## Crystals that contain oxygen and their calculated band gap and maximum atomic spin moment

For 6 crystals that contain oxygen, the band gap and maximum atomic spin moment were calculated with TASK using VASP, and the results are collected in the table below. The crystal structures used in these calculations had previously been relaxed with HSE06.

```
crystal,structure,band gap (eV),max. spin moment of an atom (μB)
MoO2,fluorite,1.6,1.96
Ba2LaRuO6,P-1,1.3,2.17
Ba2AlRuO6,Fm-3m,0.8,1.99
AlCoNO,Pmc2_1,0.8,2.62
Ba2RuBO6,Fm-3m,0.4,1.89
Ba2TlRuO6,Fm-3m,0.2,2.11
```

Of the crystals in the table, MoO2 has the largest band gap (1.6 eV) and Ba2TlRuO6 the smallest (0.2 eV). The band gap does not appear to follow the maximum atomic spin moment in any consistent way across this set of crystals.

It should be borne in mind that these calculations cannot show whether every crystal considered here can be made. Some are known only as hypothetical structures.